This table holds calculated values, not measured ones: the volume per atom, shear modulus and transverse speed of sound of 16 crystals of space group P4/mmm that contain oxygen, obtained with MACE-MPA-0 in MACE.

| crystal | volume per atom (Å³) | shear modulus (GPa) | transverse speed of sound (km/s) |
|---|---|---|---|
| KCuO | 20.57 | 19 | 2.431 |
| Ba3CaN2O | 24.86 | 22 | 2.171 |
| CaTiTeO2 | 18.27 | 29 | 2.544 |
| EuHfSO2 | 17.31 | 52 | 2.615 |
| TiPbSO2 | 15.65 | 60 | 2.979 |
| BaSr2Nb3O9 | 13.81 | 74 | 3.534 |
| BaHf2SnO6 | 14.57 | 77 | 3.093 |
| KLaZr2O6 | 14.55 | 79 | 3.902 |
| Ba2Sn3PbO9 | 14.44 | 81 | 3.274 |
| Ba2SrZr3O9 | 15.20 | 86 | 3.881 |
| SrHf2PbO6 | 14.28 | 90 | 3.221 |
| Ba4Hf5PbO15 | 14.77 | 94 | 3.326 |
| CsNaNb2O6 | 13.71 | 94 | 4.218 |
| K2TaSbO6 | 13.05 | 110 | 4.253 |
| BaSr2Ge3O9 | 11.82 | 112 | 4.219 |
| LuYAl2O6 | 10.00 | 136 | 4.455 |

A higher transverse speed of sound usually goes with a higher shear modulus here. The tendency does not hold for BaSr2Nb3O9 and SrHf2PbO6. The transverse speed of sound of BaSr2Nb3O9 is 3.534 km/s and that of SrHf2PbO6 is 3.221 km/s, but the shear modulus of BaSr2Nb3O9, 74 GPa, is lower than the 90 GPa of SrHf2PbO6. I find the highest shear modulus for LuYAl2O6, 136 GPa, and the lowest for KCuO, 19 GPa.